For each of 14 crystals that contain antimony, the table gives the density of states near the Fermi level and maximum zone-centre phonon frequency without LO shift as calculated with PBEsol in SIESTA.

```
crystal,structure,DOS within 0.2 eV of the Fermi level (states/eV per atom),"max. phonon at Γ, no LO shift (cm⁻¹)"
InSb,CsCl type,0.56,80
AuSb2,fluorite,0.33,111
Cu2AgSb,F-43m,0.31,142
MgHgSb,half-Heusler,0.56,151
AlSb,P4/mmm,0.52,162
NaSb,Fd-3m,0.57,169
InAuSb2,P3m1,0.53,181
CuSnSb2,R3m,0.38,211
GaSb2P3,I-4m2,0.26,342
CaZn2SbN,Pmmm,0.28,384
Li2CuSb,Heusler,0.31,398
LiMgSb,half-Heusler,0.22,400
InBSb2,P3m1,0.23,508
B2SbN,P3m1,0.23,962
```

The density of states near the Fermi level and the maximum zone-centre phonon frequency without LO shift tend to move in opposite directions in this set. Against this trend, NaSb has a maximum zone-centre phonon frequency without LO shift of 169 cm⁻¹, which is higher than the 111 cm⁻¹ of AuSb2, although its density of states near the Fermi level of 0.57 states/eV per atom is higher than the 0.33 states/eV per atom of AuSb2. At the top of the density of states near the Fermi level range is NaSb with 0.57 states/eV per atom, and at the bottom is LiMgSb with 0.22 states/eV per atom.